Crystals that contain palladium: formation energy and elastic constant C44

Below are 7 crystals that contain palladium with their formation energy and elastic constant C44. The values come from calculations with PET-OMAD-S, run in UPET.

| crystal | structure | formation energy (eV/atom) | C44 (GPa) |
|---|---|---|---|
| LiAl2Pd | Heusler | -0.640 | 89.6 |
| Pd2Si | P6_3/mmc | -0.605 | 60.2 |
| HfPd2 | I4/mmm | -0.811 | 61.9 |
| LiMgPdSn | F-43m | -0.618 | 64.4 |
| TiHgPd2 | Heusler | -0.437 | 59.7 |
| HfPdPb | half-Heusler | -0.473 | 50.4 |
| Ti3Pd5 | P4/mmm | -0.631 | 62.5 |

The largest value of the elastic constant C44 is 89.6 GPa, for LiAl2Pd. The smallest is 50.4 GPa, for HfPdPb. The elastic constant C44 and the formation energy tend to move in opposite directions. A higher elastic constant C44 mostly goes with a lower formation energy. The tendency does not hold for LiMgPdSn and HfPd2. The elastic constant C44 of LiMgPdSn is higher (64.4 GPa, against 61.9 GPa for HfPd2). Its formation energy is higher (-0.618 eV/atom, against -0.811 eV/atom). Compare Pd2Si (elastic constant C44 60.2 GPa) with TiHgPd2 (elastic constant C44 59.7 GPa). The elastic constant C44 is nearly the same. The formation energy is not: -0.605 eV/atom against -0.437 eV/atom.